Crystals that contain palladium: mean nearest-neighbour distances

I ran PBEsol calculations in GPAW on 10 crystals that contain palladium to get their mean nearest-neighbour distances. The table gives the results. Unlike the other columns, the mean atomic mass needs no calculation, since the formula fixes it.

```
crystal             mean atomic mass (u)  mean nearest-neighbour distance (Å)
TlAuPd2 (P4_2/mmc)                   154                                 2.81
Ag2PdSn (Pm)                         110                                 2.83
AlPd6Bi (P4/mmm)                     109                                 2.73
NbPd3 (I4/mmm)                       103                                 2.74
Pd2Mo (Immm)                         103                                 2.71
LaPd2P2 (I4/mmm)                      83                                 2.53
MnCoNi3Pd3 (P-4m2)                    76                                 2.54
Ga5Pd (I4/mcm)                        76                                 2.59
ZrPdSi2 (Pmc2_1)                      63                                 2.56
LiGa2Pd (P4/mmm)                      63                                 2.69
```

On the whole, the mean atomic mass is higher where the mean nearest-neighbour distance is larger. Compare LiGa2Pd with LaPd2P2: the first has the larger mean nearest-neighbour distance (2.69 Å against 2.53 Å) and still the lower mean atomic mass (63 u against 83 u). The largest mean nearest-neighbour distance here belongs to Ag2PdSn, at 2.83 Å. At the other end is LaPd2P2, with 2.53 Å.